Formation energy, band gap, density and effective hole mass of crystals that contain scandium

The table lists the formation energy, band gap, density and effective hole mass of 11 crystals that contain scandium, as calculated with PBE in CP2K 2026.2.

\begin{tabular}{lrrrr}
\hline
crystal & formation energy (eV/atom) & band gap (eV) & density (g/cm³) & hole mass (mₑ) \\
\hline
Sc3BiTe4Se2 (Pm) & -1.06 & 0.9 & 5.3 & 0.36 \\
ScAl2Ga3P6 (P3m1) & -0.58 & 1.2 & 3.1 & 0.39 \\
ScAlGaN3 (Imm2) & -1.02 & 1.6 & 5.1 & 0.49 \\
La2YScO6 (Pm) & -3.39 & 3.5 & 5.0 & 2.76 \\
LaScS3 (P3m1) & -1.94 & 1.7 & 3.9 & 0.48 \\
ScPS4 (I-4) & -0.81 & 1.5 & 2.3 & 1.69 \\
Sr2ScTaO6 (Pmm2) & -3.20 & 1.5 & 6.1 & 1.52 \\
Sc2InN3 (P3m1) & -1.10 & 1.6 & 4.5 & 0.66 \\
LaScTa2O8 (C2) & -3.18 & 3.6 & 7.4 & 2.35 \\
Sc2TaNbO8 (Immm) & -3.11 & 2.1 & 5.6 & 2.11 \\
YScAlBiO6 (R3) & -2.64 & 2.5 & 6.0 & 3.00 \\
\hline
\end{tabular}

Where the formation energy is higher, the density is, as a rule, lower. An exception is formed by YScAlBiO6 and La2YScO6: the formation energy of YScAlBiO6 (-2.64 eV/atom) is higher than that of La2YScO6 (-3.39 eV/atom), yet its density (6.0 g/cm³) is higher than that of La2YScO6 (5.0 g/cm³).

The density ranges from 2.3 g/cm³ for ScPS4 to 7.4 g/cm³ for LaScTa2O8. The 5 crystals that contain oxygen have a mean density of 6.0 g/cm³, the others one of 4.0 g/cm³.

Measured volumes are usually slightly smaller than those from PBE, and the calculated densities are thus slightly too low.